**Calculated surface energy, ionisation energy and band gap for films with (11-20) faces**

Below are 12 films with (11-20) faces. For each one, the table gives surface energy, ionisation energy and band gap. The values come from PBEsol calculations in CP2K.

```
crystal	crystal structure	film	surface energy (J/m²)	ionisation energy (eV)	band gap (eV)
SrTa2O6(11-20)	P-31m	10.6 Å	0.999	7.832	4.32
GaAlN2(11-20)	P3m1	9.4 Å	2.143	5.929	2.35
ZnTe(11-20)	wurtzite	6.4 Å	0.303	5.408	1.89
Tl3IBr2(11-20)	P-6m2	9.1 Å	0.144	5.205	2.28
GaSb(11-20)	wurtzite	4.3 Å	0.430	5.092	1.22
LaYS3(11-20)	P3m1	9.0 Å	0.683	4.848	2.13
GaIn2SbAs2(11-20)	P3m1	8.6 Å	0.397	4.754	0.83
Si2GeC(11-20)	R3m	3.4 Å	0.641	4.715	0.47
Cd2Pb3Te2S3(11-20)	R3m	6.3 Å	0.459	4.519	0.29
Al2TeC(11-20)	R3m	9.1 Å	0.498	4.366	0.35
Sn3Te2Se(11-20)	P-3m1	8.7 Å	0.335	4.241	0.37
YCuSO(11-20)	R3m	11.4 Å	0.986	4.013	1.50
```

SrTa2O6(11-20) has the largest band gap, at 4.32 eV. Cd2Pb3Te2S3(11-20) has the smallest, at 0.29 eV. Sort the crystals by band gap. The ionisation energy then mostly rises along the list. So a larger band gap tends to go with a higher ionisation energy. YCuSO(11-20) and Si2GeC(11-20) are one exception. The band gap of YCuSO(11-20) is larger (1.50 eV against 0.47 eV). But its ionisation energy is lower (4.013 eV against 4.715 eV). Split the table in two. The 4 crystals that contain tellurium have a mean band gap of 0.72 eV. The rest have a mean of 1.89 eV.